Results for crystals that contain aluminium: calculated band gap, formation energy and density

The table below lists the band gap, formation energy and density of 13 crystals that contain aluminium, calculated with r2SCAN in VASP 6.6.1.

| crystal | structure | band gap (eV) | formation energy (eV/atom) | density (g/cm³) |
|---|---|---|---|---|
| AlIr | CsCl type | 0.00 | -1.064 | 13.557 |
| TaAlPb2O6 | Pmm2 | 1.89 | -2.462 | 9.735 |
| Zr10AlSnPb6 | P-31m | 0.00 | -0.468 | 9.363 |
| Al4CoIr2 | R-3m | 0.00 | -0.813 | 9.169 |
| Al2CoNi | P2_1 | 0.00 | -0.490 | 6.001 |
| Al2GaAs3 | P-3m1 | 0.00 | -0.189 | 5.224 |
| AlGa2InPN3 | Cm | 0.28 | -0.483 | 5.181 |
| La2ScAlO6 | P-6m2 | 3.65 | -3.588 | 5.166 |
| Sc2Al3InN6 | C2/m | 2.64 | -1.230 | 4.972 |
| AlSb | Pa-3 | 0.32 | -0.123 | 4.563 |
| Sc2Al3B3N8 | Pm | 2.54 | -1.256 | 3.445 |
| RbAlC2O6 | R-3 | 5.34 | -2.118 | 3.169 |
| Al8C5 | R-3m | 0.00 | 0.080 | 2.950 |

The highest formation energy in the table belongs to Al8C5, with 0.080 eV/atom. At the other end of the range lies La2ScAlO6, with -3.588 eV/atom. An inverse relation between band gap and formation energy is apparent. Crystals whose band gap is larger generally have a lower formation energy, though not in every case. An exception is AlSb. Its band gap (0.32 eV) is larger than that of AlIr (0.00 eV), yet its formation energy, -0.123 eV/atom, is higher than the -1.064 eV/atom of AlIr. The mean formation energy is -2.723 eV/atom for the 3 entries that contain oxygen and -0.604 eV/atom for all other entries.